# The mean nearest-neighbour distance and minimum direct gap of crystals of four elements

This table collects the calculated mean nearest-neighbour distance and minimum direct gap of 12 crystals of four elements. All values come from r2SCAN calculations carried out in VASP.

| crystal | structure | mean nearest-neighbour distance (Å) | minimum direct gap (eV) |
|---|---|---|---|
| Ga7SbAs7P | Cm | 2.447 | 0.626 |
| Mg2VGaP4 | I-4 | 2.347 | 0.738 |
| Ga4CdAs4S | R3m | 2.437 | 0.855 |
| ScTi2CuO6 | I-42m | 2.005 | 0.926 |
| SrAgSCl | P4/nmm | 2.798 | 1.666 |
| Sc2GaInN4 | P2/m | 2.222 | 2.247 |
| LuY2ScO6 | I-42m | 2.196 | 2.282 |
| ScAlIn2N4 | I-4 | 1.995 | 2.293 |
| CsLaNb2O7 | P4/mmm | 2.113 | 2.318 |
| Zr2HfTiO8 | Amm2 | 2.004 | 3.339 |
| LuHfAlO5 | Amm2 | 1.977 | 4.106 |
| KLaHf2O6 | Pmm2 | 2.183 | 4.341 |

Of the crystals listed, SrAgSCl has the largest mean nearest-neighbour distance (2.798 Å) and LuHfAlO5 the smallest mean nearest-neighbour distance (1.977 Å). There is a general tendency for a larger mean nearest-neighbour distance to be accompanied by a smaller minimum direct gap. KLaHf2O6 is an exception: its mean nearest-neighbour distance is larger than that of ScAlIn2N4 (2.183 Å against 1.995 Å), yet its minimum direct gap is larger (4.341 eV against 2.293 eV). ScTi2CuO6 and LuHfAlO5 have nearly the same mean nearest-neighbour distance (2.005 Å and 1.977 Å) but clearly different minimum direct gaps (0.926 eV and 4.106 eV).